**A survey of mean nearest-neighbour distance, density and effective hole mass in crystals that contain iodine**

Calculations with PBEsol in GPAW 26.7.0 supplied the mean nearest-neighbour distance, density and effective hole mass for the 7 crystals that contain iodine listed here. The column for mean atomic mass stands apart from the others, since it is obtained from the formula alone. It should be kept in mind that such calculations say nothing about whether every one of these crystals can be synthesised. Some are known only as theoretical structures.

<table>
<tr><th>crystal</th><th>structure</th><th>mean nearest-neighbour distance (Å)</th><th>density (g/cm³)</th><th>mean atomic mass (u)</th><th>hole mass (mₑ)</th></tr>
<tr><td>Ba2PI</td><td>R-3m</td><td>3.29</td><td>4.60</td><td>108</td><td>1.172</td></tr>
<tr><td>Cs2NaI3</td><td>P-3m1</td><td>3.55</td><td>3.93</td><td>112</td><td>1.131</td></tr>
<tr><td>Cs3I2Br</td><td>Cmmm</td><td>3.78</td><td>4.66</td><td>122</td><td>0.880</td></tr>
<tr><td>BaLaBiI8</td><td>C2</td><td>3.26</td><td>6.00</td><td>136</td><td>0.808</td></tr>
<tr><td>RbPbI2Br</td><td>Pmmm</td><td>3.26</td><td>4.83</td><td>125</td><td>0.384</td></tr>
<tr><td>K2Ge2I3Br3</td><td>Cm</td><td>2.83</td><td>3.74</td><td>84</td><td>0.072</td></tr>
<tr><td>Cu4I3Cl</td><td>Cm</td><td>2.45</td><td>5.65</td><td>84</td><td>0.470</td></tr>
</table>

The spread in effective hole mass is bounded by K2Ge2I3Br3, at 0.072 mₑ, and Ba2PI, at 1.172 mₑ. There is a general tendency for the effective hole mass to be larger where the mean nearest-neighbour distance is larger.

The trend fails for Cs3I2Br against Ba2PI: Cs3I2Br leads in mean nearest-neighbour distance (3.78 Å against 3.29 Å), but its effective hole mass is smaller (0.880 mₑ against 1.172 mₑ). Averaged over the 3 crystals that contain bromine, the effective hole mass is 0.445 mₑ. For the remainder, the average is 0.895 mₑ. Similar mean nearest-neighbour distances of 3.29 Å and 3.26 Å conceal a clear difference in effective hole mass between Ba2PI and RbPbI2Br: 1.172 mₑ compared with 0.384 mₑ.